The table lists elastic constant C44 and band gap for 14 crystals that contain phosphorus, calculated with r2SCAN in VASP 6.6.1.

\begin{tabular}{lrrr}
\hline
crystal & structure & C44 (GPa) & band gap (eV) \\
\hline
KSnP & P6\_3mc & 18.21 & 1.2 \\
Al2BAsP2 & I-4m2 & 70.07 & 1.0 \\
InBSbP & R3m & 40.11 & 0.7 \\
GaIn2SbP2 & P3m1 & 29.69 & 0.4 \\
Ir2P & antifluorite & 52.10 & 0.0 \\
Ba3P & P6\_3/mcm & 1.79 & 0.0 \\
In3P2N & P3m1 & 30.59 & 0.0 \\
KSnPBr2 & P-6m2 & 13.67 & 0.0 \\
Y3InP4 & Pm-3m & 42.65 & 0.0 \\
ScP & rock salt & 57.44 & 0.0 \\
In2BiP & P-4m2 & 25.87 & 0.0 \\
NiP2 & Pa-3 & 89.04 & 0.0 \\
GaP & rock salt & 27.30 & 0.0 \\
ThP & CsCl type & 27.71 & 0.0 \\
\hline
\end{tabular}

For these crystals, the elastic constant C44 and the band gap show no evident connection. No crystal here exceeds the elastic constant C44 of NiP2, which is 89.04 GPa, and none falls below that of Ba3P, which is 1.79 GPa.